For 8 films that contain silver, the density of states near the Fermi level and work function come from calculations with r2SCAN+D3(BJ) in VASP. The table collects them. Before these calculations, the structures had been relaxed with PBEsol.

<table>
<tr><th>crystal</th><th>crystal structure</th><th>film</th><th>DOS within 0.2 eV of the Fermi level (states/eV per atom)</th><th>work function (eV)</th></tr>
<tr><td>GdAg(110)</td><td>CsCl type</td><td>7.7 Å</td><td>1.11</td><td>3.32</td></tr>
<tr><td>Ag3O4(010)</td><td>P2_1/c</td><td>4.6 Å</td><td>0.73</td><td>6.46</td></tr>
<tr><td>Ag2F(10-10)</td><td>CdI2 type</td><td>5.1 Å</td><td>0.19</td><td>5.95</td></tr>
<tr><td>MgAgSn(001)</td><td>–</td><td>10 Å, Sn at the surface</td><td>0.33</td><td>3.85</td></tr>
<tr><td>Mg2Ag(001)</td><td>I4/mmm</td><td>10.1 Å</td><td>0.30</td><td>3.42</td></tr>
<tr><td>AgO(101)</td><td>P4_2/mmc</td><td>5.6 Å</td><td>0.34</td><td>5.78</td></tr>
<tr><td>MgAlAg(001)</td><td>–</td><td>10 Å, Al at the surface</td><td>0.28</td><td>3.93</td></tr>
<tr><td>MgAg2(001)</td><td>–</td><td>10 Å, Ag at the surface</td><td>0.29</td><td>4.18</td></tr>
</table>

The work function is largest for Ag3O4(010) (6.46 eV) and smallest for GdAg(110) (3.32 eV). Here the work function and the density of states near the Fermi level seem unrelated. Neither tracks the other in a clear way.